Computed gap between filled and empty levels and maximum atomic spin moment for a set of point defects in crystals that contain lanthanum

For 13 point defects in crystals that contain lanthanum, the gap between filled and empty levels and maximum atomic spin moment were calculated with r2SCAN using the unnamed code, and the results are collected in the following table. Before these calculations, the structures were relaxed with a different method, PBEsol.

| crystal | crystal structure | defect | gap between filled and empty levels (eV) | max. spin moment of an atom (μB) |
|---|---|---|---|---|
| La2O3 | C2/m | N-doped, −4.5% biaxial strain in the (11-20) plane, cell of 25 atoms | 1.05 | 0.7 |
| La2TiBiO6 | R3 | Zr-doped, cell of 40 atoms | 1.00 | 0.1 |
| La2Ti2O7 | Cmc2_1 | 7.14% N | 0.86 | 0.6 |
| Ba2LaTaO6 | C2/m | Ag-doped, cell of 40 atoms | 0.58 | 0.3 |
| La5YO9 | Cm | F-doped, cell of 30 atoms | 0.50 | 0.0 |
| LaSc2RuO6 | R3 | P-doped, cell of 40 atoms | 0.36 | 0.7 |
| Sr2LaRuO6 | R-3 | La-on-Sr antisite, cell of 30 atoms | 0.00 | 1.5 |
| La2ReO5 | P4/n | Li interstitial, cell of 33 atoms | 0.00 | 0.4 |
| La2SeO2 | P-3m1 | Eu-doped, cell of 30 atoms | 0.00 | 6.1 |
| LaAlO3 | R-3c | Al vacancy, cell of 39 atoms | 0.00 | 0.2 |
| LaFeBi2O6 | R3 | Bi vacancy (3-fold site), cell of 29 atoms | 0.00 | 3.9 |
| RbLaS2 | R-3m | Rb vacancy, cell of 27 atoms | 0.00 | 0.1 |
| LaScO3 | Pnma | La vacancy, cell of 39 atoms | 0.00 | 0.4 |

Comparing the gap between filled and empty levels with the maximum atomic spin moment across the table reveals no clear trend. Among all entries, the largest maximum atomic spin moment is found for Eu-doped La2SeO2 and the smallest maximum atomic spin moment for F-doped La5YO9, with values of 6.1 μB and 0.0 μB respectively.